The values in this table come from GFN1-xTB calculations in tblite 0.8.0 and cover the band gap, density and elastic constant C13 of 12 crystals that contain chlorine.

| crystal | band gap (eV) | density (g/cm³) | C13 (GPa) |
|---|---|---|---|
| Ag5AuCl6 (R3) | 2.080 | 4.737 | 37.9 |
| Ag5Cl4F (I4/mmm) | 1.500 | 5.298 | 39.2 |
| CuAgCl2 (R3m) | 1.702 | 4.243 | 43.0 |
| CuCl (wurtzite) | 1.786 | 3.930 | 48.3 |
| Cu5AuCl6 (R3) | 0.978 | 4.601 | 48.3 |
| Ag2ICl (R-3m) | 1.503 | 6.225 | 49.4 |
| Ag3Br2Cl (P-3m1) | 1.771 | 5.995 | 52.9 |
| Cu5Cl4F (I4/mmm) | 0.508 | 4.697 | 53.5 |
| Cu2ICl (R-3m) | 1.004 | 5.856 | 57.0 |
| Cu3AuCl4 (I4/mmm) | 0.000 | 6.051 | 58.3 |
| CuAg3Br2Cl2 (R-3m) | 1.216 | 5.876 | 61.5 |
| CuAg3Cl4 (R-3m) | 0.787 | 5.435 | 68.9 |

CuAg3Cl4 has the highest elastic constant C13 in the table, at 68.9 GPa, and Ag5AuCl6 the lowest, at 37.9 GPa. Ranking the crystals by band gap and by elastic constant C13 gives broadly opposite orders, with a larger band gap usually meaning a lower elastic constant C13. Counter to this tendency, the elastic constant C13 of Ag3Br2Cl (52.9 GPa) is higher than that of Ag5Cl4F (39.2 GPa), even though the band gap of Ag3Br2Cl is larger (1.771 eV vs 1.500 eV). The 8 crystals that contain copper have a mean elastic constant C13 of 54.9 GPa, the others a mean of 44.9 GPa.